The entries in the table are the formation energy, density and volume per atom of 10 crystals of space group Fmm2, computed with PBEsol in VASP. No calculation enters the mean atomic mass. It follows from the formula of each crystal.

| crystal | formation energy (eV/atom) | density (g/cm³) | volume per atom (Å³) | mean atomic mass (u) |
|---|---|---|---|---|
| Cs2Cu2Br3Cl3 | -1.1482 | 4.458 | 27.5 | 73.9 |
| Cs2Ag2Br3Cl3 | -1.1156 | 4.772 | 28.8 | 82.8 |
| Cs2Au2Br3Cl3 | -1.0711 | 5.353 | 31.2 | 100.6 |
| MgZn3Se2S2 | -0.8659 | 4.249 | 21.6 | 55.3 |
| Zr3WSi2 | -0.6623 | 8.177 | 17.4 | 85.6 |
| In8AsP7 | -0.2008 | 4.884 | 25.7 | 75.6 |
| W10Si5Ge | -0.1699 | 14.860 | 14.3 | 128.2 |
| Hg2Pb2Te3Se | -0.1086 | 6.887 | 38.5 | 159.7 |
| Fe2CoNi2Pt3 | -0.0810 | 14.361 | 12.6 | 109.2 |
| MnFe4Ni8PdPt2 | -0.0710 | 11.006 | 11.7 | 77.8 |

The highest density in the table belongs to W10Si5Ge (14.860 g/cm³), the lowest to MgZn3Se2S2 (4.249 g/cm³). The formation energy and the density go roughly hand in hand: a higher formation energy usually comes with a higher density.

An exception is found in MgZn3Se2S2 and Cs2Ag2Br3Cl3, where the crystal with the higher formation energy, MgZn3Se2S2 (-0.8659 eV/atom against -1.1156 eV/atom), has the lower density, 4.249 g/cm³ against 4.772 g/cm³. The mean density is 4.861 g/cm³ for the 3 crystals that contain chlorine and 9.203 g/cm³ for all other crystals in the table. Calculations of this kind cannot tell us whether all of these crystals can actually be made, and some of them exist only on paper.